The table lists maximum gap near the Fermi level and maximum atomic spin moment for 9 point defects in crystals that contain magnesium, calculated with PBEsol+D3 in SIESTA. The calculations start from structures that had previously been relaxed with r2SCAN.

```
crystal       crystal structure                                      defect  max. gap near the Fermi level (eV)  max. spin moment of an atom (μB)
MgSiP2O8                   Amm2   P vacancy (site 2 of 2), cell of 23 atoms                               3.225                             0.785
RbMgBO3                P6_3/mmc                  Ge-doped, cell of 36 atoms                               2.505                             0.439
Mg2InPN4                 Pmn2_1                  Hg-doped, cell of 64 atoms                               1.631                             0.311
MgSiO3                     C2/c                  Sb-doped, cell of 60 atoms                               2.468                             0.297
Mg4Si2GeSnN8                 P1                  Sb-doped, cell of 32 atoms                               1.883                             0.233
Mg2SiO4                  spinel                Mg vacancy, cell of 27 atoms                               4.548                             0.275
MgZn2O3                      Cm  Mg vacancy (site 1 of 2), cell of 35 atoms                               1.635                             0.323
Mg2InSbN4                Pmn2_1                  Au-doped, cell of 32 atoms                               0.344                             0.277
SrMg2N2                    P4mm                Sr vacancy, cell of 29 atoms                               1.026                             0.388
```

Sorting the crystals by maximum gap near the Fermi level does not bring any clear order into their maximum atomic spin moments.